Calculations with vdW-DF-C09 in SIESTA provide the electron affinity, ionisation energy and minimum direct gap of the 9 films that contain oxygen shown in the table below. The geometries were not optimised in this step, having previously been relaxed with r2SCAN.

| crystal | crystal structure | film | electron affinity (eV) | ionisation energy (eV) | minimum direct gap (eV) |
|---|---|---|---|---|---|
| Li2TaNbO6(11-20) | R-3 | 10.3 Å | 3.8 | 6.95 | 3.140 |
| SrHfO3(100) | Pnma | 5.8 Å | 1.3 | 4.66 | 3.385 |
| CaLaAlO4(100) | I4mm | 5.6 Å | 1.7 | 3.88 | 2.206 |
| HfSiO4(110) | I4_1/amd | 7.0 Å | 3.6 | 7.80 | 4.234 |
| TaAlO4(110) | I4_1md | 6.9 Å | 4.7 | 7.95 | 3.280 |
| HfSnO4(010) | Pnc2 | 9.8 Å | 5.3 | 7.59 | 2.336 |
| LiInSi2O6(001) | C2/c | 10.1 Å | 4.5 | 6.02 | 1.476 |
| Y2HfO5(001) | Cmcm | 10.8 Å | 1.1 | 4.46 | 3.517 |
| MgO(11-20) | wurtzite | 6.6 Å | 2.3 | 5.48 | 3.156 |

The ionisation energy is highest for TaAlO4(110), at 7.95 eV, and lowest for CaLaAlO4(100), at 3.88 eV. In general, the electron affinity increases with the ionisation energy, although the correspondence is not strict. One departure concerns HfSiO4(110) and LiInSi2O6(001). With an ionisation energy of 7.80 eV, HfSiO4(110) exceeds LiInSi2O6(001) (6.02 eV), while its electron affinity, at 3.6 eV, is smaller than that of LiInSi2O6(001), at 4.5 eV.